Crystals of space group Pm-3m that contain nitrogen: lattice parameter a and density

This table contains 8 crystals of space group Pm-3m that contain nitrogen together with their lattice parameter a and density, each calculated with PBE+D3(BJ) as implemented in CP2K 2026.2.

| crystal | a (Å) | density (g/cm³) |
|---|---|---|
| Ba3BiN | 5.5718 | 6.1 |
| Ba3SbN | 5.5331 | 5.4 |
| Ba3AsN | 5.4516 | 5.1 |
| Ba3PN | 5.4167 | 4.8 |
| Sr3BiN | 5.2241 | 5.7 |
| Sr3SbN | 5.1759 | 4.8 |
| Ca3SbN | 4.8214 | 3.8 |
| Zn3SbN | 4.2595 | 7.1 |

No clear relation between the lattice parameter a and the density is apparent in this table. For Ba3PN 4.8 g/cm³, Ba3AsN 5.1 g/cm³, Ba3SbN 5.4 g/cm³, Ba3BiN 6.1 g/cm³, the density grows with each step down the group of the exchanged element.